This entry gives the calculated density and volume per atom for 10 crystals of three elements, obtained with PBE in VASP. The mean atomic mass does not come from the calculations. It follows from the formula.

```
crystal,structure,density (g/cm³),mean atomic mass (u),volume per atom (Å³)
Ca4YB4,P6/mmm,2.3,32.50,23.25
VBe2P3,P-3m1,3.5,26.98,12.78
KLu2Al3,P6/mmm,4.7,78.33,27.63
Ga2BAs3,Cc,5.2,62.50,19.96
Sc3Hf2N,Cmmm,5.6,84.31,24.95
GeSnTe2,R-3m,6.2,111.63,29.97
Be3ReH,Pmmm,7.8,42.85,9.07
Lu2AlN3,P6/mmm,8.0,69.82,14.53
Ga3IrRu,Pm-3m,8.1,100.49,20.55
Hf2SnTe2,I4/mmm,8.7,146.18,27.83
```

A larger volume per atom generally goes along with a higher mean atomic mass in this table, although the trend is not strict. One exception involves Ca4YB4 and Lu2AlN3. The volume per atom of Ca4YB4 (23.25 Å³) exceeds that of Lu2AlN3 (14.53 Å³), while its mean atomic mass (32.50 u) is lower than that of Lu2AlN3 (69.82 u). A similar volume per atom does not mean a similar mean atomic mass: KLu2Al3 has 27.63 Å³ and 78.33 u, Hf2SnTe2 has 27.83 Å³ and 146.18 u.